## Calculated formation energy, minimum direct gap, mean nearest-neighbour distance and density of crystals of two elements

The formation energy, minimum direct gap, mean nearest-neighbour distance and density of 6 crystals of two elements are collected here. Each value is the result of a calculation with PBEsol in the unnamed plane-wave code.

\begin{tabular}{lrrrr}
\hline
crystal & formation energy (eV/atom) & minimum direct gap (eV) & mean nearest-neighbour distance (Å) & density (g/cm³) \\
\hline
SrCl2 (fluorite) & -2.578 & 5.34 & 2.99 & 3.19 \\
AlN (rock salt) & -1.370 & 5.63 & 2.02 & 4.11 \\
Mg3N2 (R-3c) & -0.770 & 1.22 & 2.09 & 2.79 \\
Mg3N2 (P6\_3/mmc) & -0.747 & 1.33 & 2.07 & 2.67 \\
LiH (rock salt) & -0.449 & 2.73 & 1.99 & 0.84 \\
Ca2C (antifluorite) & 0.296 & 0.16 & 2.69 & 2.56 \\
\hline
\end{tabular}

The density ranges from 0.84 g/cm³ for LiH to 4.11 g/cm³ for AlN. Where the formation energy is higher, the density is mostly lower.

Not every crystal fits. AlN has the higher formation energy (-1.370 eV/atom, against -2.578 eV/atom for SrCl2) but the higher density (4.11 g/cm³, against 3.19 g/cm³). Splitting the table helps here. The 3 crystals that contain nitrogen have a mean density of 3.19 g/cm³, the others one of 2.20 g/cm³.